Table of formation energy and mean nearest-neighbour distance for crystals of space group R3m

For 6 crystals of space group R3m, the formation energy and mean nearest-neighbour distance were calculated with PBE using VASP 6.6.1. The results are collected in the following table.

| crystal | formation energy (eV/atom) | mean nearest-neighbour distance (Å) |
|---|---|---|
| CdPbSe2 | −0.48 | 2.76 |
| ZnHgSe2 | −0.42 | 2.54 |
| Mg2Cu3O5 | −1.30 | 1.97 |
| In7As5P2 | −0.23 | 2.64 |
| Ag2Au3BrCl4 | −0.12 | 2.57 |
| BeGeP2 | −0.21 | 2.22 |

Knowledge of the mean nearest-neighbour distance of a crystal in this table gives little indication of its formation energy. Among the entries, CdPbSe2 has the largest mean nearest-neighbour distance, at 2.76 Å, and Mg2Cu3O5 has the smallest mean nearest-neighbour distance, at 1.97 Å.